Quantum ESPRESSO 7.5 was used with PBEsol for all entries. The table holds band gap, electron affinity, surface energy and ionisation energy. It covers 10 films that contain yttrium.

```
crystal         crystal structure    film  band gap (eV)  electron affinity (eV)  surface energy (J/m²)  ionisation energy (eV)
YSc4N5(100)                  C2/m   9.3 Å           0.61                    3.21                    3.0                   3.816
Y2O3(11-20)                 P-3m1   7.3 Å           2.81                    1.58                    1.5                   4.395
YScO3(11-20)                  R3c  11.1 Å           3.71                    2.21                    1.3                   5.925
YAuPb(110)           half-Heusler   4.8 Å           0.38                    3.49                    1.1                   3.876
YOF(100)                   P4/nmm   7.6 Å           4.07                    1.31                    1.0                   5.381
YHSe(11-20)                 P-6m2   3.8 Å           0.87                    4.75                    1.0                   5.619
Y2TeO6(10-11)                 R-3   9.8 Å           2.86                    3.15                    0.8                   6.008
LaYS3(11-20)                 P3m1   4.5 Å           2.11                    2.91                    0.6                   5.023
Na3YCl6(11-20)                R-3  14.1 Å           4.56                    2.47                    0.3                   7.028
YTlBr4(010)                  Cmmm  10.5 Å           3.07                    3.58                    0.0                   6.645
```

Compare the ionisation energy with the band gap. Crystals with a higher ionisation energy mostly have a larger band gap too. This is a tendency, not a rule. An exception is Y2TeO6(10-11) compared with YOF(100). Its ionisation energy is higher: 6.008 eV versus 5.381 eV. Its band gap is smaller: 2.86 eV versus 4.07 eV. Among these crystals, Na3YCl6(11-20) has the highest ionisation energy. YSc4N5(100) has the lowest one.